The lattice parameter a, density of states near the Fermi level, Fermi velocity and density of crystals with the bcc structure

We look at the lattice parameter a, density of states near the Fermi level, Fermi velocity and density of 7 crystals with the bcc structure. The numbers are calculated, not measured. The method is revPBE, and the program is SIESTA.

```
crystal	a (Å)	DOS within 0.2 eV of the Fermi level (states/eV per atom)	mean Fermi velocity (×10⁵ m/s)	density (g/cm³)
Ag	3.344	0.28	14.04	9.579
Au	3.338	0.29	13.89	17.589
Mg	3.600	0.42	11.60	1.731
Na	4.252	0.45	11.02	0.993
Li	3.465	0.48	8.51	0.554
V	3.020	1.82	3.82	6.140
Sc	3.704	2.58	2.23	2.939
```

The order by Fermi velocity is the exact reverse of the order by density of states near the Fermi level. There is no exception. Ag has the highest Fermi velocity here, 14.04 ×10⁵ m/s. Sc has the lowest, 2.23 ×10⁵ m/s.